## A table of lattice thermal conductivity at 300 K and minimum optical phonon frequency for crystals that contain arsenic

The lattice thermal conductivity at 300 K and minimum optical phonon frequency shown below were not measured but calculated, with PET-MAD-S 1.6 in UPET, for 6 crystals that contain arsenic.

| crystal | structure | lattice thermal conductivity at 300 K (W/(m K)) | min. optical phonon at Γ (cm⁻¹) |
|---|---|---|---|
| Al2BAsP2 | P3m1 | 60.13 | 102 |
| BaLiAs | P-6m2 | 3.51 | 86 |
| MgSnAsP | I2_12_12_1 | 12.64 | 78 |
| Al3Sb2As | Imm2 | 34.69 | 68 |
| Al2GaIn2As5 | R3m | 18.70 | 36 |
| AlIn5As2P4 | P3m1 | 13.69 | 28 |

For these crystals, the minimum optical phonon frequency varies without any clear link to the lattice thermal conductivity at 300 K. Of all the crystals listed, Al2BAsP2 has the highest minimum optical phonon frequency (102 cm⁻¹) and AlIn5As2P4 the lowest (28 cm⁻¹).